Crystals that contain aluminium and their effective hole mass, minimum optical phonon frequency and Debye temperature

The table lists the effective hole mass, minimum optical phonon frequency and Debye temperature of 13 crystals that contain aluminium, as calculated with PBEsol in Quantum ESPRESSO 7.5.

```
crystal                hole mass (mₑ)  min. optical phonon at Γ (cm⁻¹)  elastic Debye temperature (K)
ScAl2GaN4 (R-3m)                 0.70                              127                            908
YScAlN3 (P3m1)                   1.99                              146                            731
Y2ScAlO6 (P-6m2)                 1.40                              102                            587
AlGaIn2O6 (P-6m2)                1.80                               87                            543
Al2GaP3 (I-4m2)                  0.29                              107                            490
AlGa2As2P (I-4m2)                0.17                               79                            377
Al4SbAs2P (Pmm2)                 0.35                               66                            375
Al2GaAs3 (I-4m2)                 0.18                               78                            362
TaAlPt (half-Heusler)            0.21                              182                            331
Al2GaSbAs2 (I-4m2)               0.15                               64                            324
AlIn2SbP2 (I-4m2)                0.11                               42                            279
Al2GaSb3 (P3m1)                  0.11                               42                            273
Al2InSb2As (I-4m2)               0.09                               44                            263
```

The mean minimum optical phonon frequency is 52 cm⁻¹ among the 5 crystals that contain antimony and 114 cm⁻¹ among the others. A general tendency is observed for the effective hole mass and the minimum optical phonon frequency to rise together. One departure is seen for AlGaIn2O6, whose effective hole mass of 1.80 mₑ is larger than the 0.21 mₑ of TaAlPt, while its minimum optical phonon frequency of 87 cm⁻¹ is lower than the 182 cm⁻¹ of TaAlPt.